Computed transverse speed of sound, minimum optical phonon frequency and elastic constant C12 of crystals of two elements

This table collects calculated transverse speed of sound, minimum optical phonon frequency and elastic constant C12 for 11 crystals of two elements. The method throughout is SevenNet-l3i5, and the program is SevenNet 0.13.0. The mean atomic mass is not a result of the calculations. It follows directly from the chemical formula.

```
crystal             transverse speed of sound (km/s)  min. optical phonon at Γ (cm⁻¹)  C12 (GPa)  mean atomic mass (u)
Pd4W (I4/m)                                    2.030                            116.9        161                   122
Y6O (P-31m)                                    1.271                             77.9         23                    78
IrPb (P6/mmm)                                  1.379                             22.6        111                   200
Hf8C5 (R-3m)                                   2.645                            104.6        110                   114
Sn3N4 (P6_3/m)                                 2.531                             57.1         89                    59
FeCu3 (P4/mmm)                                 2.339                            107.4        114                    62
V3Mo (P4/mmm)                                  2.437                            117.4        162                    62
Ni4Ir5 (I4/mmm)                                2.485                             88.5        131                   133
MgZn13 (Fm-3c)                                 1.369                            -81.3         55                    62
Pd3Ir (Cu3Au type)                             2.160                            105.9        187                   128
Co5Pd (P4/mmm)                                 2.683                             92.1         33                    67
```

As a rule, crystals with a higher elastic constant C12 also have a higher minimum optical phonon frequency, though the tendency is not strict. Compare IrPb with Co5Pd: the elastic constant C12 of IrPb is higher (111 GPa against 33 GPa), while its minimum optical phonon frequency is lower (22.6 cm⁻¹ against 92.1 cm⁻¹). This runs against the tendency. Where the table below lists a negative phonon frequency, read it as an imaginary frequency. The structure in that row is therefore not stable in this form.